The table lists the minimum direct gap, surface energy, electron affinity and ionisation energy of 6 films that contain antimony. All values were calculated with PBEsol in ABINIT 10.8.3.

| crystal | crystal structure | film | minimum direct gap (eV) | surface energy (J/m²) | electron affinity (eV) | ionisation energy (eV) |
|---|---|---|---|---|---|---|
| BiSbTe(11-20) | P3m1 | 6.6 Å | 0.47 | 0.4 | 4.063 | 4.432 |
| Ga5SbP4(100) | I-4m2 | 7.9 Å | 0.72 | 0.7 | 4.177 | 4.649 |
| GaInSb2(11-20) | P3m1 | 8.9 Å | 1.12 | 0.4 | 3.881 | 4.787 |
| AlB2Sb2As(11-20) | P3m1 | 7.6 Å | 0.65 | 1.0 | 4.509 | 4.884 |
| AlSb(11-20) | wurtzite | 10.9 Å | 1.29 | 0.6 | 3.945 | 5.012 |
| AlGaSbP(11-20) | P3m1 | 8.2 Å | 1.24 | 0.5 | 3.899 | 5.080 |

For AlSb(11-20), the minimum direct gap is 1.29 eV. No other crystal here reaches that. At the other end stands BiSbTe(11-20), with 0.47 eV. In most pairs of crystals, the one with the larger minimum direct gap also has the higher ionisation energy. Ga5SbP4(100) and AlB2Sb2As(11-20) break the tendency. With 0.72 eV, the minimum direct gap of Ga5SbP4(100) is larger than the 0.65 eV of AlB2Sb2As(11-20). Its ionisation energy, 4.649 eV, is lower than the 4.884 eV of AlB2Sb2As(11-20). The mean minimum direct gap is 1.06 eV for the 3 crystals that contain aluminium. It is 0.77 eV for the remaining ones.